The 9 point defects in crystals that contain selenium considered here were each calculated with SCAN, using VASP 6.6.1, and their maximum atomic spin moment and gap between filled and empty levels are collected in the table. The geometries were taken from an earlier relaxation with r2SCAN.

| crystal | crystal structure | defect | max. spin moment of an atom (μB) | gap between filled and empty levels (eV) |
|---|---|---|---|---|
| Mg4TeSe3 | P-43m | Mg vacancy, cell of 31 atoms | 0.32 | 0.000 |
| MgMnCr4Se8 | F-43m | Mg interstitial, cell of 29 atoms | 4.31 | 0.000 |
| Pb5Se2S3 | R-3m | Pb vacancy (site 2 of 3), cell of 29 atoms | 0.00 | 0.000 |
| MoSe2 | – | 14.3% V, sheet | 0.64 | 0.191 |
| Tl3AsSe3 | R3m | I-doped, cell of 28 atoms | 0.17 | 0.203 |
| MgScSe2I | I-4m2 | Zr-doped, cell of 25 atoms | 0.60 | 0.309 |
| Ba3SrH6Se12N2 | P-6 | P-doped, cell of 24 atoms | 0.44 | 0.358 |
| Sb3AsSe3 | R3m | S-doped, cell of 28 atoms | 0.15 | 0.607 |
| Mg2SeS | R3m | H interstitial, cell of 33 atoms | 0.30 | 1.422 |

With a maximum atomic spin moment of 4.31 μB, the Mg interstitial in MgMnCr4Se8 stands at the top of the set. The Pb vacancy in Pb5Se2S3 stands at the bottom, with 0.00 μB. No consistent tendency in the gap between filled and empty levels can be read from the maximum atomic spin moment for this set of crystals.